Table of defect formation energy and gap between filled and empty levels: point defects in crystals that contain tellurium

The defect formation energy and gap between filled and empty levels below were calculated for 19 point defects in crystals that contain tellurium with PBE, using Quantum ESPRESSO.

| crystal | crystal structure | defect | defect formation energy (eV) | gap between filled and empty levels (eV) |
|---|---|---|---|---|
| AgAuTe4 | P2/c | Te interstitial, cell of 25 atoms | 1.386 | 0.000 |
| Cd8TeSe7 | Cm | Cd vacancy (site 7 of 8), cell of 31 atoms | 3.222 | 0.000 |
| Al2CdTe4 | I-4 | Te-on-Al antisite (site 1 of 2), cell of 35 atoms | 2.709 | 0.171 |
| BiSbTe3 | – | Te-on-Sb antisite, sheet, cell of 20 atoms | 0.947 | 0.000 |
| CdPb5Te6 | C2/m | Pb vacancy (site 1 of 3), cell of 23 atoms | 1.950 | 0.000 |
| GeSb4Te7 | P-3m1 | Te interstitial, cell of 37 atoms | 1.339 | 0.257 |
| In2TeC | R3m | C vacancy, cell of 27 atoms | −1.685 | 0.000 |
| MgCd5Te3S3 | Pm | S vacancy (next to 4 Cd), cell of 23 atoms | 2.682 | 0.997 |
| GeSb2Te2S2 | – | Te-on-S antisite (3-fold site), sheet, cell of 28 atoms | 0.032 | 0.151 |
| Li2ZrTeO6 | R3 | Te-on-Li antisite (site 2 of 2), cell of 40 atoms | 7.550 | 0.000 |
| TeSe5 | P1 | Se interstitial, cell of 31 atoms | 0.738 | 0.787 |
| Cd4Hg2Te5S | P3m1 | Cd vacancy (site 4 of 4), cell of 35 atoms | 2.522 | 0.000 |
| LiInTe2 | P3m1 | In vacancy, cell of 35 atoms | 1.876 | 0.000 |
| Li3SbTe4 | P-43m | Sb vacancy, cell of 31 atoms | 0.876 | 0.000 |
| GaTe | – | Te-on-Ga antisite, sheet, cell of 36 atoms | 1.430 | 0.000 |
| Cd3Te2Se | P3m1 | Cd vacancy (next to 4 Te), cell of 23 atoms | 2.503 | 0.000 |
| BiSbTe2Se | – | Se vacancy (next to 2 Bi and 4 Sb), sheet, cell of 19 atoms | 1.834 | 0.254 |
| MgPbTeSe | R3m | Se vacancy, cell of 27 atoms | 2.518 | 0.669 |
| Mg4Te3S | P-4m2 | Mg vacancy (next to 4 Te), +0.75% biaxial strain in the (001) plane, cell of 31 atoms | 3.311 | 0.667 |

No clear link between defect formation energy and gap between filled and empty levels appears here. The 3 crystals that contain lithium have a mean defect formation energy of 3.434 eV. The others average 1.715 eV. Of all entries, the Te-on-Li antisite in Li2ZrTeO6 has the highest defect formation energy (7.550 eV) and the C vacancy in In2TeC the lowest (−1.685 eV). The Te-on-Al antisite in Al2CdTe4 and the S vacancy in MgCd5Te3S3 have nearly the same defect formation energy (2.709 eV and 2.682 eV) but clearly different gaps between filled and empty levels (0.171 eV and 0.997 eV). The defects are neutral. Their energies are for atoms exchanged with the pure elements.